Here we look at 10 crystals of space group P4/nmm. Their volume per atom and density were calculated with PBE, using the unnamed code, and are collected in the table. Unlike the other columns, the mean atomic mass comes straight from the formula and not from the calculations.

```
crystal	mean atomic mass (u)	volume per atom (Å³)	density (g/cm³)
PtW5Te	177.4	18.2	16.20
La2Ta2O	131.1	25.8	8.44
PtSe2	117.7	23.3	8.38
In2Te2O	100.2	26.6	6.26
RbBiAs	123.1	39.3	5.20
AlAs2	58.9	22.7	4.31
YBe	49.0	19.7	4.13
Sr2P	68.7	31.2	3.66
Rb2Sb	97.6	50.5	3.21
Rb2Cd	94.4	60.2	2.61
```

On the whole, a higher density goes with a higher mean atomic mass in this table. Not every pair follows this. Although AlAs2 has a higher density than Rb2Sb (4.31 g/cm³ against 3.21 g/cm³), its mean atomic mass is lower (58.9 u against 97.6 u). The volume per atom of Rb2Sb is 50.5 Å³, compared with 22.7 Å³ for AlAs2. This difference outweighs the heavier atoms of Rb2Sb, and it explains why Rb2Sb is the less dense crystal. Another exception is found when we compare YBe with Rb2Cd. The density of YBe is higher, 4.13 g/cm³ against 2.61 g/cm³, but its mean atomic mass is lower: 49.0 u for YBe and 94.4 u for Rb2Cd. For Rb2Cd, the heavier atoms would by themselves raise the density. Each atom, however, occupies more room than in YBe (60.2 Å³ against 19.7 Å³), and this is why Rb2Cd ends up the less dense of the two.